### Crystals of space group P-6m2 and their density, volume per atom and formation energy

The density, volume per atom and formation energy of 7 crystals of space group P-6m2 were computed with rev-vdW-DF2 in VASP. The table collects the results. The column for mean atomic mass is derived from the formula alone.

| crystal | density (g/cm³) | mean atomic mass (u) | volume per atom (Å³) | formation energy (eV/atom) |
|---|---|---|---|---|
| WPBr | 8.87 | 98.2 | 18.39 | 0.095 |
| WPCl | 7.92 | 83.4 | 17.49 | -0.038 |
| ReMoSe4 | 8.17 | 99.7 | 20.27 | -0.378 |
| NbReTe2Se2 | 8.15 | 115.4 | 23.51 | -0.237 |
| CuRu5 | 11.79 | 94.8 | 13.35 | 0.089 |
| HfMoTe2Se2 | 7.65 | 114.6 | 24.87 | -0.712 |
| WPI | 9.29 | 113.9 | 20.36 | 0.219 |

Where the density is higher, the formation energy is usually higher too. Compare ReMoSe4 and WPCl. The density is 8.17 g/cm³ for ReMoSe4 and 7.92 g/cm³ for WPCl. The formation energy of ReMoSe4, -0.378 eV/atom, is nevertheless lower than that of WPCl, -0.038 eV/atom. In the series WPCl -0.038 eV/atom, WPBr 0.095 eV/atom, WPI 0.219 eV/atom, the formation energy increases at every step. The highest formation energy in the table is that of WPI, 0.219 eV/atom. The lowest is that of HfMoTe2Se2, -0.712 eV/atom.